Films that contain rubidium: calculated ionisation energy, minimum direct gap, surface energy and mean nearest-neighbour distance

For 6 films that contain rubidium, the ionisation energy, minimum direct gap, surface energy and mean nearest-neighbour distance listed here were calculated with r2SCAN, using GPAW 26.7.0.

```
crystal        crystal structure    film  ionisation energy (eV)  minimum direct gap (eV)  surface energy (J/m²)  mean nearest-neighbour distance (Å)
Rb2SiF6(110)               Fm-3m   6.1 Å                    8.43                      7.6                  0.195                                 1.96
Rb2SnCl6(111)              Fm-3m  11.7 Å                    7.23                      3.3                  0.082                                 2.68
RbF(001)               rock salt  17.2 Å                    6.05                      5.7                  0.188                                 2.79
RbBr(110)              rock salt  14.9 Å                    5.71                      4.4                  0.227                                 3.40
Rb2CO3(10-11)           P6_3/mcm   4.1 Å                    3.69                      3.4                  0.140                                 1.80
Rb2S(111)           antifluorite   9.0 Å                    2.99                      2.4                  0.174                                 3.36
```

Between Rb2S(111) and Rb2SiF6(110) lies the full spread in minimum direct gap, from 2.4 eV to 7.6 eV. A larger minimum direct gap is, for the most part, accompanied by a higher ionisation energy. One exception is RbBr(110): its minimum direct gap is larger than that of Rb2SnCl6(111) (4.4 eV against 3.3 eV), yet its ionisation energy, 5.71 eV, is lower than that of Rb2SnCl6(111), 7.23 eV.